The 12 crystals of space group P-6m2 that contain selenium in the table are listed with their mean nearest-neighbour distance, density and maximum zone-centre phonon frequency without LO shift. These were obtained from calculations with GFN1-xTB in tblite.

```
crystal    mean nearest-neighbour distance (Å)  density (g/cm³)  max. phonon at Γ, no LO shift (cm⁻¹)
TiMoSe2S2                               2.4923             5.46                                   344
TaMo3Se8                                2.5809             7.68                                   292
TaWMo2Se8                               2.5603             8.50                                   300
WMoSe4                                  2.5474             8.52                                   305
HfW3Se4S4                               2.4974             8.61                                   414
ZrW3Se8                                 2.5548             8.79                                   299
TiWMo2Se8                               2.5456             7.49                                   296
Ti3SeS2                                 2.5608             4.82                                   276
WMoSe2S2                                2.4868             7.63                                   436
ZrWSe4                                  2.5938             7.68                                   271
W2Se3S                                  2.4864             9.61                                   415
WSeS                                    2.4675             9.14                                   444
```

In the table, ZrWSe4 has the largest mean nearest-neighbour distance, at 2.5938 Å, and WSeS has the smallest mean nearest-neighbour distance, at 2.4675 Å. In most cases, a crystal whose mean nearest-neighbour distance is larger has a lower maximum zone-centre phonon frequency without LO shift. TaWMo2Se8 and TiWMo2Se8 run against this tendency. TaWMo2Se8 has the larger mean nearest-neighbour distance, 2.5603 Å against 2.5456 Å, but its maximum zone-centre phonon frequency without LO shift, 300 cm⁻¹, is higher than the 296 cm⁻¹ of TiWMo2Se8.